For 9 crystals of space group Fm-3m, the table reports the effective electron mass and band gap. All entries come from r2SCAN+SOC calculations that we run in the unnamed plane-wave code.

| crystal | electron mass (mₑ) | band gap (eV) |
|---|---|---|
| Ba2ZrSnO6 | 0.46 | 4.789 |
| Ba2CaTeO6 | 0.48 | 4.174 |
| Cs2SnCl6 | 0.61 | 3.176 |
| Cs2PtF6 | 2.73 | 3.047 |
| TiSnPb2O6 | 0.31 | 2.809 |
| Cs2PtCl6 | 0.95 | 2.119 |
| Sr2LiReO6 | 1.02 | 2.106 |
| KHf2BiO6 | 0.35 | 0.794 |
| KZr2BiO6 | 0.35 | 0.696 |

No systematic connection between band gap and effective electron mass appears in these data. We split the table into the 3 crystals that contain tin and the others. Their mean band gap is 3.591 eV and 2.156 eV, respectively.